Crystals of space group P4/mmm: density and volume per atom

The following table gives the density and volume per atom of 6 crystals of space group P4/mmm. The values are results of LDA calculations carried out in Quantum ESPRESSO 7.5.

| crystal | density (g/cm³) | volume per atom (Å³) |
|---|---|---|
| Sc3InN4 | 5.654 | 11.22 |
| MgO | 2.199 | 15.22 |
| GaNi6Si | 9.026 | 10.35 |
| BaCdF4 | 5.868 | 15.36 |
| La2AlFeO6 | 7.244 | 10.47 |
| TaWC2 | 15.489 | 10.42 |

Sorting the table by density shows the volume per atom decreasing for the most part. BaCdF4 and Sc3InN4 do not fit the pattern. With 5.868 g/cm³, BaCdF4 has a higher density than Sc3InN4 with 5.654 g/cm³, yet the volume per atom of BaCdF4 (15.36 Å³) is larger than that of Sc3InN4 (11.22 Å³). Although BaCdF4 has the larger volume per atom, it is the denser of the two because its atoms are heavier on average, at 54.29 u against 38.21 u for Sc3InN4. Of the crystals in the table, BaCdF4 has the largest volume per atom, at 15.36 Å³, and GaNi6Si the smallest, at 10.35 Å³.